## Crystals of space group P6_322 that contain oxygen: lattice parameter a and band gap

For 9 crystals of space group P6_322 that contain oxygen, the lattice parameter a and band gap were calculated with PBEsol using the unnamed plane-wave code, and the results are collected in the table below. As a rule, PBEsol underestimates band gaps relative to measurement.

```
crystal  a (Å)  band gap (eV)
CO2      4.072           5.58
SiO2     5.061           5.53
BaAl2O4  5.184           3.95
GeO2     5.141           3.27
BaGa2O4  5.290           3.09
SnO2     5.678           2.07
Ni3O     4.685           0.00
RuO3     4.715           0.00
ReO3     4.847           0.00
```

The band gap and the lattice parameter a do not appear to be related in any consistent way here. Comparing CO2 with SiO2 shows that similar band gaps (5.58 eV, 5.53 eV) can coexist with quite different lattice parameters a (4.072 Å, 5.061 Å).